## Computed mean nearest-neighbour distance and formation energy of selected crystals that contain zinc

The table below lists the mean nearest-neighbour distance and formation energy of 10 crystals that contain zinc, calculated with PBE in Quantum ESPRESSO. The mean atomic mass is included for comparison. It follows from the formula and was not calculated.

| crystal | structure | mean nearest-neighbour distance (Å) | mean atomic mass (u) | formation energy (eV/atom) |
|---|---|---|---|---|
| ZnCd3Te4 | P-43m | 2.76 | 114 | -0.446 |
| Ba3ZnP2S | P4/mmm | 2.74 | 82 | -1.249 |
| TiZnPt2 | Heusler | 2.71 | 126 | -0.739 |
| Mn2ZnAl | P4/mmm | 2.62 | 51 | -0.109 |
| ZnPbAsP | R3m | 2.51 | 95 | 0.017 |
| ZnCo | P6/mmm | 2.47 | 62 | 0.110 |
| MgZnAsF | P-6m2 | 2.38 | 46 | -1.248 |
| ZnCdO2 | Pmc2_1 | 2.05 | 52 | -1.191 |
| ZnF2 | Pbcn | 2.03 | 34 | -2.343 |
| Zn2SiO4 | I4/mmm | 1.82 | 32 | -1.545 |

Taken as a whole, the table shows a tendency for the mean nearest-neighbour distance to be larger in crystals whose mean atomic mass is higher. Not every pair follows the pattern. For ZnCo and Mn2ZnAl, the mean atomic masses are 62 u and 51 u, so ZnCo has the higher mean atomic mass, yet the mean nearest-neighbour distances are 2.47 Å and 2.62 Å, and the mean nearest-neighbour distance of ZnCo is the smaller one. At 2.76 Å, the mean nearest-neighbour distance of ZnCd3Te4 is the largest listed here. The smallest value, 1.82 Å, is that of Zn2SiO4. Whether each of these crystals can actually be made is not decided by such calculations, and some exist only on paper.